# Films with (110) faces: band gap and ionisation energy

Below you'll find band gap and ionisation energy for 13 films with (110) faces. These are calculated values. I used VASP 6.6.1 with HSE03. The structures were relaxed with r2SCAN before these calculations.

| crystal | crystal structure | film | band gap (eV) | ionisation energy (eV) |
|---|---|---|---|---|
| ZrCoBi(110) | half-Heusler | 4.4 Å | 0.556 | 4.0 |
| Sn4PbSe5(110) | I4/mmm | 6.0 Å | 1.143 | 4.3 |
| ZnSnSb2(110) | I-42d | 8.9 Å | 0.443 | 4.8 |
| InSb(110) | zinc blende | 6.9 Å | 0.611 | 4.9 |
| BSb(110) | zinc blende | 7.4 Å | 0.720 | 5.1 |
| GaCuTe2(110) | I-42d | 8.5 Å | 1.526 | 5.2 |
| Si2GeC(110) | I-42d | 3.5 Å | 1.119 | 5.2 |
| CuInS2(110) | I-42d | 9.7 Å | 1.496 | 5.7 |
| ZnO(110) | rock salt | 7.6 Å | 0.892 | 5.8 |
| Ga3AsN2(110) | Cmc2_1 | 10.3 Å | 1.899 | 5.8 |
| AlP(110) | zinc blende | 5.8 Å | 0.938 | 5.9 |
| TlPbI3(110) | Cmcm | 4.4 Å | 2.156 | 6.5 |
| ZrSnS4(110) | Imma | 7.7 Å | 1.540 | 6.7 |

For band gap, TlPbI3(110) is at the top with 2.156 eV. ZnSnSb2(110) is at the bottom with 0.443 eV. Crystals with a higher ionisation energy mostly have a larger band gap as well. It's a tendency, not a rule.

It doesn't hold for every pair. AlP(110) has an ionisation energy of 5.9 eV and GaCuTe2(110) one of 5.2 eV. Still, the band gap of AlP(110) (0.938 eV) is smaller than that of GaCuTe2(110) (1.526 eV). The mean band gap is 0.591 eV for the 3 crystals that contain antimony. For all others it is 1.327 eV.